This table covers 9 films with (010) faces. The minimum direct gap and ionisation energy shown for each were computed with PBE, and the runs were done in VASP.

| crystal | crystal structure | film | minimum direct gap (eV) | ionisation energy (eV) |
|---|---|---|---|---|
| GaIn3Sb4(010) | Cm | 6.9 Å | 0.474 | 4.610 |
| Al4InAs2P3(010) | Cm | 6.0 Å | 0.698 | 5.427 |
| RbAuBr3(010) | C2/m | 7.5 Å | 1.240 | 6.502 |
| YScInN3(010) | Imm2 | 7.1 Å | 1.374 | 3.886 |
| AlIn3P4(010) | Cm | 8.3 Å | 1.498 | 5.385 |
| NaNO2(010) | Imm2 | 13.7 Å | 1.980 | 6.277 |
| ZrHf3O8(010) | Cmmm | 10.4 Å | 2.824 | 6.958 |
| Ca2ClF3(010) | – | 8 Å, Cl at the surface | 3.469 | 6.816 |
| CaF2(010) | – | 8 Å, F at the surface | 5.679 | 7.957 |

There is a tendency for the minimum direct gap and the ionisation energy to rise together, so a larger minimum direct gap usually comes with a higher ionisation energy. Compare YScInN3(010) and Al4InAs2P3(010). The minimum direct gap is larger for YScInN3(010) (1.374 eV against 0.698 eV), but the ionisation energy of YScInN3(010) is lower (3.886 eV against 5.427 eV), contrary to the trend. The mean ionisation energy is 4.827 eV for the 4 crystals that contain indium and 6.902 eV for all others.